The table lists the band gap, electron affinity, ionisation energy and mean nearest-neighbour distance of 14 sheets that contain sulfur, which we calculate with r2SCAN in the unnamed plane-wave code.

```
crystal        band gap (eV)  electron affinity (eV)  ionisation energy (eV)  mean nearest-neighbour distance (Å)
Ta2PdS5                  0.2                    5.46                   5.665                                2.435
Zr2TeSeS2                0.3                    5.31                   5.588                                2.647
Bi2Sb2Te3S3              0.9                    4.64                   5.521                                2.808
PtSnSe2S2                1.0                    4.80                   5.775                                2.478
Bi2Sb2Te4SeS             1.0                    4.38                   5.358                                2.911
BiSbTe2S                 1.1                    4.35                   5.425                                2.884
NbReS4                   1.3                    4.63                   5.889                                2.402
BiSbTeSeS                1.3                    4.72                   6.001                                2.750
GeS                      1.6                    3.19                   4.792                                2.335
Al7GaTe2Se2S4            1.8                    3.80                   5.626                                2.378
PtS2                     2.1                    4.60                   6.660                                2.389
Al2SeS                   2.3                    3.87                   6.196                                2.382
SiS2                     3.8                    3.03                   6.862                                2.130
PbSO3                    4.2                    1.70                   5.895                                1.689
```

With 5.46 eV, Ta2PdS5 tops the table in electron affinity, and PbSO3 comes last with 1.70 eV. In most cases, the crystal with the larger electron affinity has the smaller band gap. The tendency does not hold for BiSbTeSeS and Bi2Sb2Te4SeS. With an electron affinity of 4.72 eV, BiSbTeSeS exceeds Bi2Sb2Te4SeS (4.38 eV) in this respect, but its band gap of 1.3 eV is larger than that of Bi2Sb2Te4SeS, which is 1.0 eV.